Films that contain caesium: calculated electron affinity, surface energy and minimum direct gap

Here we look at 8 films that contain caesium. Their electron affinity, surface energy and minimum direct gap, as listed below, are results of calculations with PBEsol, performed in VASP 6.6.1.

```
crystal,crystal structure,film,electron affinity (eV),surface energy (J/m²),minimum direct gap (eV)
Cs3HF2(001),Immm,6.4 Å,0.783,0.30,3.08
Cs2HF(11-20),R-3m,6.5 Å,0.762,0.25,2.41
Cs2BrClO6(010),Cm,9.6 Å,2.253,0.15,4.27
Cs3I2Br(100),Cmmm,15.7 Å,1.448,0.13,3.36
CsPbI3(010),Pnma,4.8 Å,2.892,0.13,3.14
Cs2SnBrCl5(100),I4mm,3.7 Å,3.995,0.11,2.84
CsRbSiI5Br(010),Imm2,15.9 Å,5.277,0.09,0.31
CsBrF6(11-20),R-3,11.9 Å,4.404,0.06,3.85
```

There is a general tendency for the electron affinity to be smaller where the surface energy is higher. The trend does not hold for Cs3HF2(001) and Cs2HF(11-20). Although the surface energy of Cs3HF2(001) is higher (0.30 J/m² compared with 0.25 J/m²), its electron affinity of 0.783 eV is larger than the 0.762 eV of Cs2HF(11-20). The 5 crystals that contain bromine have a mean surface energy of 0.11 J/m², while the others have a mean of 0.23 J/m².